For each of 7 crystals of space group R-3m, the table gives the density, formation energy and minimum direct gap as calculated with r2SCAN in VASP 6.6.1.

| crystal | density (g/cm³) | formation energy (eV/atom) | minimum direct gap (eV) |
|---|---|---|---|
| NaN3 | 1.9 | −0.1808 | 4.872 |
| B4C | 2.5 | −0.0718 | 1.840 |
| K4CdSb2 | 2.7 | −0.5575 | 1.205 |
| Rb4HgP2 | 3.6 | −0.4630 | 1.199 |
| CsInS2 | 4.8 | −1.0725 | 2.548 |
| NaSbSe2 | 4.9 | −0.7313 | 1.169 |
| NaTlSe2 | 6.3 | −0.6573 | 0.610 |

Crystals with a larger minimum direct gap tend to have a lower density. CsInS2 is an exception: its minimum direct gap is larger than that of K4CdSb2 (2.548 eV against 1.205 eV), yet its density is higher (4.8 g/cm³ against 2.7 g/cm³). The minimum direct gap ranges from 0.610 eV for NaTlSe2 to 4.872 eV for NaN3.